Listed below are 9 crystals that contain cadmium together with their density and mean nearest-neighbour distance. These values were obtained from PET-OMAD-S calculations in UPET. The values of mean atomic mass were taken from the formulas and are not outputs of the calculations.

\begin{tabular}{lrrr}
\hline
crystal & density (g/cm³) & mean nearest-neighbour distance (Å) & mean atomic mass (u) \\
\hline
Sr2Cd5Pt5 (Amm2) & 11.5 & 2.81 & 142.72 \\
CdHgO2 (P4/mmm) & 10.6 & 2.38 & 86.25 \\
CdAuSb (half-Heusler) & 10.2 & 2.84 & 143.71 \\
ZnCdTe2 (R-3m) & 7.3 & 2.88 & 108.25 \\
NaCd4As3 (R-3m) & 6.1 & 2.73 & 87.17 \\
Cd2P3I (C2/c) & 5.3 & 2.45 & 74.11 \\
Na2CdSnSe4 (C2/m) & 5.2 & 2.78 & 74.12 \\
Cd4SeS3 (P3m1) & 5.1 & 2.54 & 78.10 \\
Mg5Cd3S8 (P222) & 3.2 & 2.46 & 44.70 \\
\hline
\end{tabular}

The data indicate that mean nearest-neighbour distance and mean atomic mass tend to increase together. A larger mean nearest-neighbour distance is mostly accompanied by a higher mean atomic mass. This does not hold for Na2CdSnSe4 and CdHgO2. The mean nearest-neighbour distance is 2.78 Å for Na2CdSnSe4 and 2.38 Å for CdHgO2, whereas the mean atomic mass is 74.12 u for Na2CdSnSe4 and 86.25 u for CdHgO2, so that the mean atomic mass of Na2CdSnSe4 is lower. The mean nearest-neighbour distance ranges from 2.38 Å for CdHgO2 to 2.88 Å for ZnCdTe2.